# A table of mean nearest-neighbour distance and minimum direct gap for crystals of three elements

Calculations with PBE, carried out in VASP, give the mean nearest-neighbour distance and minimum direct gap of the 14 crystals of three elements listed below.

| crystal | mean nearest-neighbour distance (Å) | minimum direct gap (eV) |
|---|---|---|
| LiSbSe2 (Cm) | 2.66 | 0.19 |
| Cd4Te3Se (R3m) | 2.80 | 0.29 |
| Pb5Se2S3 (Imm2) | 2.98 | 0.52 |
| Mg2Pb3Se5 (I4/mmm) | 2.80 | 0.72 |
| MgCd3Se4 (Amm2) | 2.64 | 0.89 |
| Li4CuF5 (R-3m) | 2.05 | 0.98 |
| MgCd2Se3 (P6_3mc) | 2.64 | 1.00 |
| Cu5AgI6 (Pm) | 2.65 | 1.06 |
| ScInO3 (P3m1) | 2.14 | 2.00 |
| Ta3O7F (Cmmm) | 1.98 | 2.88 |
| La4Y2O9 (C2/m) | 2.33 | 4.04 |
| TiSi3O8 (C2) | 1.64 | 4.39 |
| YAl3O6 (R3) | 1.92 | 4.93 |
| AlPO4 (P2_1) | 1.57 | 5.50 |

In most cases, a crystal with a larger mean nearest-neighbour distance has a smaller minimum direct gap. Compared with LiSbSe2, Pb5Se2S3 has the larger mean nearest-neighbour distance (2.98 Å against 2.66 Å). Even so, its minimum direct gap is larger: 0.52 eV against 0.19 eV. Further, the minimum direct gap of Cu5AgI6 (1.06 eV) is larger than that of Li4CuF5 (0.98 eV), even though Cu5AgI6 has the larger mean nearest-neighbour distance of the two, with 2.65 Å against 2.05 Å. The 6 crystals that contain oxygen have a mean minimum direct gap of 3.96 eV, the others one of 0.71 eV. AlPO4 has the largest minimum direct gap in the table, 5.50 eV, and LiSbSe2 the smallest minimum direct gap, 0.19 eV.